### Calculated defect formation energy, maximum shift of a host atom and outward shift of the neighbours for point defects in crystals that contain gallium

Below are defect formation energy, maximum shift of a host atom and outward shift of the neighbours of 12 point defects in crystals that contain gallium. We calculated them with SevenNet 0.13.0 at the SevenNet-l3i5 level.

\begin{tabular}{lrrrrr}
\hline
crystal & crystal structure & defect & defect formation energy (eV) & max. shift of a host atom (Å) & mean outward shift of neighbours (Å) \\
\hline
GaAl3N4 & P-42m & Ga-on-Al antisite (site 1 of 2), −3\% biaxial strain in the (001) plane, cell of 32 atoms & 1.92 & 0.052 & 0.052 \\
GaAlN2 & P3m1 & Al-on-Ga antisite, cell of 36 atoms & -1.89 & 0.056 & -0.052 \\
Ga2AsP & Cm & As vacancy (site 2 of 2), cell of 31 atoms & 2.59 & 0.065 & -0.014 \\
ScAl2GaO6 & R3 & Sc vacancy, cell of 39 atoms & 11.94 & 0.199 & 0.102 \\
Ga3AlN4 & P3m1 & Ga vacancy (site 2 of 3), cell of 31 atoms & 7.09 & 0.205 & 0.191 \\
Hf3GaC & Cmcm & Hf-on-Ga antisite, cell of 30 atoms & 2.23 & 0.219 & 0.085 \\
GaN & wurtzite & N vacancy, cell of 35 atoms & 4.69 & 0.229 & -0.134 \\
Al2GaInO6 & R3 & In-on-Al antisite (site 1 of 2), cell of 40 atoms & 4.36 & 0.231 & 0.171 \\
Ga2InSb2P & Imm2 & Ga vacancy (next to 2 P and 2 Sb), cell of 29 atoms & 1.64 & 0.325 & -0.131 \\
AlGa2In3N6 & Cm & Ga vacancy (site 2 of 2), cell of 35 atoms & 7.00 & 0.339 & 0.263 \\
AlGaO3 & Cm & Ga vacancy (6-fold site), cell of 29 atoms & 8.94 & 0.464 & 0.223 \\
AlGaIn4As6 & Cm & As vacancy (site 3 of 4), cell of 35 atoms & 1.95 & 0.656 & -0.412 \\
\hline
\end{tabular}

In this table, outward shift of the neighbours and defect formation energy tend to rise together. The tendency does not hold for the Ga-on-Al antisite in GaAl3N4 compared with the N vacancy in GaN. The Ga-on-Al antisite in GaAl3N4 has the larger outward shift of the neighbours, 0.052 Å against −0.134 Å. Its defect formation energy of 1.92 eV is still lower than the 4.69 eV of the N vacancy in GaN. Likewise, the Al-on-Ga antisite in GaAlN2 and the As vacancy in AlGaIn4As6 do not follow the tendency. The outward shift of the neighbours is larger for the Al-on-Ga antisite in GaAlN2 (−0.052 Å) than for the As vacancy in AlGaIn4As6 (−0.412 Å). The defect formation energy of the Al-on-Ga antisite in GaAlN2 is nonetheless lower (−1.89 eV vs. 1.95 eV). Among the entries, 3 contain oxygen. Their outward shift of the neighbours averages 0.165 Å, while the other crystals average −0.017 Å. The outward shift of the neighbours ranges from −0.412 Å for the As vacancy in AlGaIn4As6 to 0.263 Å for the Ga vacancy in AlGa2In3N6.